## Defect formation energy, outward shift of the neighbours and maximum shift of a host atom of germanium vacancies: calculated values

Listed below are 16 germanium vacancies with their defect formation energy, outward shift of the neighbours and maximum shift of a host atom, calculated in MACE 0.3.16 at the MACE-MPA-0 level.

```
crystal    crystal structure                                                defect  defect formation energy (eV)  mean outward shift of neighbours (Å)  max. shift of a host atom (Å)
SiGe2Sn                 P3m1  Ge vacancy (next to 1 Si and 3 Sn), cell of 31 atoms                          0.83                                -0.421                            0.4
Si11Ge3                  R3m           Ge vacancy (next to 4 Ge), cell of 41 atoms                          1.69                                -0.368                            0.4
SiGe3                   C2/m            Ge vacancy (site 3 of 6), cell of 31 atoms                          1.80                                -0.589                            2.1
Ge                  P6_3/mmc            Ge vacancy (site 1 of 2), cell of 31 atoms                          1.88                                -0.294                            0.4
Si3Ge                 P2_1/m  Ge vacancy (next to 3 Ge and 1 Si), cell of 31 atoms                          2.18                                -0.288                            0.4
SiGe                  P6_3mc            Ge vacancy (site 2 of 2), cell of 31 atoms                          2.25                                -0.260                            0.3
IrGeP                 Pmn2_1                          Ge vacancy, cell of 23 atoms                          2.25                                 0.023                            0.1
Si3Ge6Sn                 R3m            Ge vacancy (site 4 of 6), cell of 29 atoms                          2.28                                -0.350                            0.4
FeGe                  P6/mmm            Ge vacancy (site 1 of 2), cell of 35 atoms                          2.41                                 0.047                            0.0
Si3Ge5Sn2              I-4m2            Ge vacancy (site 1 of 3), cell of 29 atoms                          2.57                                -0.325                            0.4
ZnCu2GeS4              I-42m                          Ge vacancy, cell of 31 atoms                          2.85                                -0.114                            0.2
GeC                   P6_3mc            Ge vacancy (site 1 of 2), cell of 31 atoms                          4.86                                 0.168                            0.2
YNbGe2O8                 I-4            Ge vacancy (site 2 of 2), cell of 23 atoms                          9.69                                 0.209                            0.4
SiGeO4                  P2/c                          Ge vacancy, cell of 23 atoms                          9.71                                 0.076                            0.1
HfSiGe2O8                 P2            Ge vacancy (site 2 of 2), cell of 23 atoms                          9.82                                 0.129                            0.2
GeSnO4                P2_1/c                          Ge vacancy, cell of 35 atoms                         10.79                                 0.100                            0.2
```

In the table, the outward shift of the neighbours of the Ge vacancy in YNbGe2O8 (0.209 Å) is the largest, and that of the Ge vacancy in SiGe3 (-0.589 Å) the smallest. Crystals with a higher defect formation energy tend to have a larger outward shift of the neighbours. Compared with the Ge vacancy in IrGeP, the Ge vacancy in Si3Ge5Sn2 has a higher defect formation energy (2.57 eV against 2.25 eV) but an outward shift of the neighbours that is smaller (-0.325 Å against 0.023 Å). This pair runs against the tendency. A mean outward shift of the neighbours of 0.129 Å is found for the 4 crystals that contain oxygen, compared with -0.231 Å for the rest. A similar defect formation energy does not imply a similar outward shift of the neighbours: the Ge vacancy in IrGeP has 2.25 eV and 0.023 Å, the Ge vacancy in Si3Ge6Sn has 2.28 eV and -0.350 Å.